Fermi velocity and formation energy for a set of crystals of space group P3m1

For 9 crystals of space group P3m1, the Fermi velocity and formation energy given below were obtained from PBEsol calculations carried out in VASP. The mean atomic mass is not a result of the calculations but follows directly from the chemical formula.

```json
[
  {"crystal": "CdSiBi2", "mean atomic mass (u)": 139.61, "mean Fermi velocity (×10⁵ m/s)": 4.320, "formation energy (eV/atom)": 0.3553},
  {"crystal": "InBAs2", "mean atomic mass (u)": 68.87, "mean Fermi velocity (×10⁵ m/s)": 4.256, "formation energy (eV/atom)": 0.2779},
  {"crystal": "Cu2AgSn", "mean atomic mass (u)": 88.42, "mean Fermi velocity (×10⁵ m/s)": 9.709, "formation energy (eV/atom)": 0.2187},
  {"crystal": "W2CO", "mean atomic mass (u)": 98.92, "mean Fermi velocity (×10⁵ m/s)": 2.934, "formation energy (eV/atom)": -0.2197},
  {"crystal": "CuHgO2", "mean atomic mass (u)": 74.03, "mean Fermi velocity (×10⁵ m/s)": 1.911, "formation energy (eV/atom)": -0.2810},
  {"crystal": "Zn2AsI", "mean atomic mass (u)": 83.15, "mean Fermi velocity (×10⁵ m/s)": 5.117, "formation energy (eV/atom)": -0.2858},
  {"crystal": "GaAuSO", "mean atomic mass (u)": 78.69, "mean Fermi velocity (×10⁵ m/s)": 2.463, "formation energy (eV/atom)": -0.3903},
  {"crystal": "ZrMoN", "mean atomic mass (u)": 67.06, "mean Fermi velocity (×10⁵ m/s)": 5.674, "formation energy (eV/atom)": -0.8839},
  {"crystal": "TiMoN", "mean atomic mass (u)": 52.61, "mean Fermi velocity (×10⁵ m/s)": 4.988, "formation energy (eV/atom)": -0.9988}
]
```

CdSiBi2 and TiMoN mark the two ends of the formation energy range, at 0.3553 eV/atom and -0.9988 eV/atom respectively. Formation energy and mean atomic mass are positively correlated in this set: crystals whose formation energy is higher mostly have a higher mean atomic mass. One exception concerns InBAs2 and Zn2AsI. The formation energy is higher for InBAs2 (0.2779 eV/atom) than for Zn2AsI (-0.2858 eV/atom), whereas the mean atomic mass is lower for InBAs2 (68.87 u) than for Zn2AsI (83.15 u).